Here we collect the band gap, volume per atom and density of 7 crystals of space group P6_3mc. The values come from calculations with PBEsol, run in Quantum ESPRESSO.

| crystal | band gap (eV) | volume per atom (Å³) | density (g/cm³) |
|---|---|---|---|
| Mg2Ti3O8 | 2.80 | 10.9 | 3.767 |
| MgCd2Se3 | 0.98 | 27.6 | 4.881 |
| KSnP | 0.87 | 28.8 | 3.624 |
| TaGaC2 | 0.57 | 13.1 | 8.687 |
| CsSnP | 0.57 | 32.5 | 4.810 |
| MoC | 0.00 | 11.7 | 7.659 |
| TlAuGe | 0.00 | 21.9 | 11.979 |

Crystals with a larger band gap mostly have a lower density. Mg2Ti3O8 and KSnP break the pattern. The band gap is 2.80 eV for Mg2Ti3O8 and 0.87 eV for KSnP. The density is 3.767 g/cm³ for Mg2Ti3O8 and 3.624 g/cm³ for KSnP, so that of Mg2Ti3O8 is higher.